Crystals of space group P3m1: elastic constant C13, density and density of states near the Fermi level

Below are calculated elastic constant C13, density and density of states near the Fermi level for 9 crystals of space group P3m1. Method: PBE, program: unnamed code.

<table>
<tr><th>crystal</th><th>C13 (GPa)</th><th>density (g/cm³)</th><th>DOS within 0.2 eV of the Fermi level (states/eV per atom)</th></tr>
<tr><td>HfVWC3</td><td>219.82</td><td>11.70</td><td>0.463</td></tr>
<tr><td>NiPtSi</td><td>129.11</td><td>11.34</td><td>0.395</td></tr>
<tr><td>BSbP2</td><td>-3.56</td><td>4.00</td><td>0.289</td></tr>
<tr><td>Si2SnPb5</td><td>19.42</td><td>6.91</td><td>0.272</td></tr>
<tr><td>Ga2CO</td><td>68.34</td><td>5.43</td><td>0.130</td></tr>
<tr><td>In2PN</td><td>48.40</td><td>5.43</td><td>0.120</td></tr>
<tr><td>InBP2</td><td>45.08</td><td>4.24</td><td>0.104</td></tr>
<tr><td>Si2Pb</td><td>26.15</td><td>5.39</td><td>0.102</td></tr>
<tr><td>GaInBAs3</td><td>34.48</td><td>5.23</td><td>0.051</td></tr>
</table>

Density and elastic constant C13 tend to move together here. The crystals with a higher density mostly show a higher elastic constant C13. Compare Si2SnPb5 and InBP2: Si2SnPb5 has a density of 6.91 g/cm³ and InBP2 one of 4.24 g/cm³, so Si2SnPb5 has the higher density. Its elastic constant C13 is lower, though: 19.42 GPa for Si2SnPb5, 45.08 GPa for InBP2.